For 8 sheets that contain oxygen, the energy above the bulk, effective electron mass and band gap were calculated with r2SCAN+rVV10, using VASP. The values are given in the table below.

```
crystal            form  energy above the bulk (J/m²)  electron mass (mₑ)  band gap (eV)
PbO            4 layers                          0.31                0.59          1.832
B2O3           3 layers                          0.35                0.58          5.599
Bi2BrClO2      2 layers                          0.37                0.27          2.751
GeO        single layer                          0.62                0.40          2.729
NiIClO8        2 layers                          0.25                0.65          1.859
SnPb3O4    single layer                          0.43                0.47          2.834
Tl2O           4 layers                          0.37                0.33          0.979
CdH2O2         3 layers                          0.63                0.32          2.404
```

Crystals with a higher energy above the bulk mostly have a smaller effective electron mass. An exception is found in GeO and Bi2BrClO2: GeO has the higher energy above the bulk of the two (0.62 J/m² against 0.37 J/m²), yet its effective electron mass is larger than that of Bi2BrClO2 (0.40 mₑ against 0.27 mₑ). Of the crystals listed, CdH2O2 has the highest energy above the bulk, at 0.63 J/m², and NiIClO8 the lowest, at 0.25 J/m².